# On the band gap and effective hole mass of crystals that contain sulfur

In this section we turn to 9 crystals that contain sulfur, whose band gap and effective hole mass were calculated with PBE using GPAW and are set out in the table below. The mean atomic mass in the table is not a result of the calculations but follows directly from the chemical formula.

| crystal | structure | mean atomic mass (u) | band gap (eV) | hole mass (mₑ) |
|---|---|---|---|---|
| HgSnPb4S6 | P-3m1 | 111.7 | 0.387 | 0.30 |
| CsLuS2 | R-3m | 93.0 | 2.111 | 0.52 |
| BaNa2S2 | P-3m1 | 49.5 | 2.919 | 0.96 |
| Tl9SbAs2S9 | P3m1 | 114.3 | 1.353 | 1.08 |
| LiHS | Pmc2_1 | 13.3 | 3.584 | 0.98 |
| Cd6Te3Se2S | Cm | 103.9 | 0.303 | 0.14 |
| Hf3PtS8 | R-3m | 82.3 | 0.456 | 0.74 |
| MgMnSeS | Pmm2 | 47.6 | 0.888 | 0.46 |
| Zn3Te2S | Cm | 80.6 | 0.634 | 0.21 |

Among these crystals the band gap is largest for LiHS, at 3.584 eV, and smallest for Cd6Te3Se2S, at 0.303 eV. The band gap broadly follows the effective hole mass, so that crystals whose effective hole mass is larger tend to have a band gap that is larger too. Compare Tl9SbAs2S9 and BaNa2S2. Although the effective hole mass of Tl9SbAs2S9 is larger (1.08 mₑ against 0.96 mₑ), its band gap (1.353 eV) is smaller than the 2.919 eV of BaNa2S2. The tendency is broken as well by Hf3PtS8 and MgMnSeS. Of the two, Hf3PtS8 has the larger effective hole mass (0.74 mₑ against 0.46 mₑ), whereas its band gap is smaller: 0.456 eV for Hf3PtS8 and 0.888 eV for MgMnSeS.